The table brings together 16 crystals of space group R3m and their net spin moment per atom and degree of spin polarisation near the Fermi level, every figure the result of a calculation with PBEsol, run in Quantum ESPRESSO 7.5.

```
crystal     net moment per atom (μB)  degree of spin polarisation (%)
KVSe2                            0.5                           100.00
MnCo3Ni                          0.9                            25.26
Mn2CdNiSb2                       1.2                            13.66
Mn2CdPdSb2                       1.5                            37.20
CrCdTeSe                         1.0                           100.00
CoNi2Cu2                         0.5                            52.59
Li3Ti2Ir3B                       0.0                             3.37
Mn2NiPdSb2                       1.3                            79.07
FeAgAsCl                         0.3                            68.78
Co2NiCu                          0.9                            60.83
Fe2Co2Ni                         1.8                            47.84
Fe2Co2Pt                         1.8                            70.35
Al3CoNi                          0.3                            48.21
KTiPBr                           0.2                            90.16
Co2NiPd2                         0.9                            62.15
CoCu2Ag2                         0.3                            53.83
```

The 3 crystals that contain antimony have a mean net spin moment per atom of 1.3 μB, against 0.7 μB for the rest. As far as this table goes, the net spin moment per atom and the degree of spin polarisation near the Fermi level seem to be unrelated.